A table of gap between filled and empty levels and defect formation energy for point defects in crystals that contain silicon

We calculated the gap between filled and empty levels and defect formation energy for 8 point defects in crystals that contain silicon and collected the results in the table below. The method was PBEsol, and the program was VASP 6.6.1.

```json
[
  {"crystal": "Si2GeN4", "crystal structure": "Imma", "defect": "Si-on-Ge antisite, cell of 28 atoms", "gap between filled and empty levels (eV)": 2.074, "defect formation energy (eV)": -2.7},
  {"crystal": "SiGe2", "crystal structure": "Imma", "defect": "Ge-on-Si antisite, cell of 30 atoms", "gap between filled and empty levels (eV)": 0.366, "defect formation energy (eV)": 0.0},
  {"crystal": "SiGe3", "crystal structure": "P3m1", "defect": "Si-on-Ge antisite (site 6 of 6), cell of 32 atoms", "gap between filled and empty levels (eV)": 0.222, "defect formation energy (eV)": 0.1},
  {"crystal": "Si6Ge7Sn", "crystal structure": "R3", "defect": "Sn-on-Si antisite (site 1 of 2), cell of 28 atoms", "gap between filled and empty levels (eV)": 0.479, "defect formation energy (eV)": 0.2},
  {"crystal": "SiGe", "crystal structure": "P3m1", "defect": "Ge vacancy (next to 1 Ge and 3 Si), cell of 31 atoms", "gap between filled and empty levels (eV)": 0.000, "defect formation energy (eV)": 2.9},
  {"crystal": "Si3Ge2SnN8", "crystal structure": "Pm", "defect": "N vacancy (site 6 of 8), cell of 27 atoms", "gap between filled and empty levels (eV)": 0.000, "defect formation energy (eV)": 3.1},
  {"crystal": "Mg4Si3SnN8", "crystal structure": "P-4", "defect": "N vacancy (next to 1 Si), cell of 31 atoms", "gap between filled and empty levels (eV)": 0.036, "defect formation energy (eV)": 3.5},
  {"crystal": "Si9Ge", "crystal structure": "R3m", "defect": "Si vacancy (site 1 of 9), cell of 29 atoms", "gap between filled and empty levels (eV)": 0.000, "defect formation energy (eV)": 3.5}
]
```

The defect formation energy and the gap between filled and empty levels tended to move in opposite directions. Crystals whose defect formation energy was higher mostly had a gap between filled and empty levels that was smaller. Not all crystals followed this. Compared with the Ge vacancy in SiGe, the N vacancy in Mg4Si3SnN8 had a higher defect formation energy, 3.5 eV against 2.9 eV, and still a larger gap between filled and empty levels, 0.036 eV against 0.000 eV.